**Films that contain mercury and their ionisation energy, electron affinity and minimum direct gap**

Table entries give the ionisation energy, electron affinity and minimum direct gap for 10 films that contain mercury. These values come from PBE calculations carried out in SIESTA 5.4.2. The crystal structures had been relaxed with PBEsol before these calculations.

| crystal | crystal structure | film | ionisation energy (eV) | electron affinity (eV) | minimum direct gap (eV) |
|---|---|---|---|---|---|
| ScGaHgO4(11-20) | R3m | 6.7 Å | 5.94 | 4.199 | 1.800 |
| Zn3CdHgS5(11-20) | R3m | 5.9 Å | 5.98 | 3.660 | 2.317 |
| HgTe(10-10) | wurtzite | 15.9 Å | 4.86 | 4.374 | 0.488 |
| HgPb3Te3Se(010) | Amm2 | 12.1 Å | 4.62 | 3.557 | 1.064 |
| MgHgTeSe(11-20) | R3m | 8.9 Å | 5.50 | 3.969 | 1.535 |
| MgHgO2(11-20) | P3m1 | 8.4 Å | 5.49 | 4.451 | 1.035 |
| MgHg2Te2S(100) | Imm2 | 8.9 Å | 5.16 | 4.215 | 0.944 |
| Zn2CdHgS4(010) | Cm | 3.9 Å | 6.01 | 3.179 | 2.827 |
| Cd3HgTe3Se(11-20) | R3m | 6.8 Å | 5.12 | 3.581 | 1.534 |
| Zn3Hg2SeS4(11-20) | R3m | 4.0 Å | 5.88 | 3.381 | 2.500 |

The minimum direct gap ranges from 0.488 eV for HgTe(10-10) to 2.827 eV for Zn2CdHgS4(010). A larger minimum direct gap usually goes together with a higher ionisation energy in this table. The tendency does not hold for HgPb3Te3Se(010) and MgHg2Te2S(100): HgPb3Te3Se(010) has the larger minimum direct gap, 1.064 eV against 0.944 eV, but a lower ionisation energy, 4.62 eV against 5.16 eV. The 3 crystals that contain zinc have a mean minimum direct gap of 2.548 eV. For the others, the mean is 1.200 eV.